The data set covers 13 films with (11-20) faces. For each of them the table gives the electron affinity, ionisation energy and band gap, calculated with HSE06@PBE in GPAW 26.7.0. The structures used here had already been relaxed with PBE.

```
crystal           crystal structure             film  electron affinity (eV)  ionisation energy (eV)  band gap (eV)
SiGe3(11-20)                    R3m  8.0 Å, H-capped                   3.119                    4.85           1.73
SiGe(11-20)                    P3m1  5.9 Å, H-capped                   3.033                    5.14           2.11
AlSb(11-20)                wurtzite            6.6 Å                   4.254                    5.36           1.11
Si3Sn(11-20)                    R3m  4.1 Å, H-capped                   2.777                    5.47           2.69
Mg2PCl(11-20)                  P3m1            4.0 Å                   3.043                    5.62           2.57
Al2InP3(11-20)                 P3m1            8.0 Å                   3.886                    6.03           2.14
CsNaCl2(11-20)                 R-3m           11.1 Å                   1.215                    6.63           5.42
MgCd2SeS2(11-20)               P3m1            8.4 Å                   3.941                    6.78           2.84
Zn2CdHgS4(11-20)               P3m1            6.0 Å                   3.933                    6.80           2.86
LiAlS2(11-20)                   R3m            3.8 Å                   2.608                    7.17           4.56
BN(11-20)                  wurtzite           10.2 Å                   2.095                    7.61           5.51
Al2O3(11-20)                    R3m           10.6 Å                   3.042                    8.05           5.01
Li2NbSbO6(11-20)                R-3           10.4 Å                   4.549                    8.48           3.93
```

I find the largest band gap for BN(11-20) (5.51 eV) and the smallest band gap for AlSb(11-20) (1.11 eV). On the whole, a larger band gap goes with a higher ionisation energy in this table. Compare CsNaCl2(11-20) with Li2NbSbO6(11-20). With 5.42 eV against 3.93 eV, CsNaCl2(11-20) has a larger band gap, yet its ionisation energy of 6.63 eV is lower than the 8.48 eV of Li2NbSbO6(11-20). The 3 crystals that contain silicon have a mean band gap of 2.18 eV, the others one of 3.59 eV.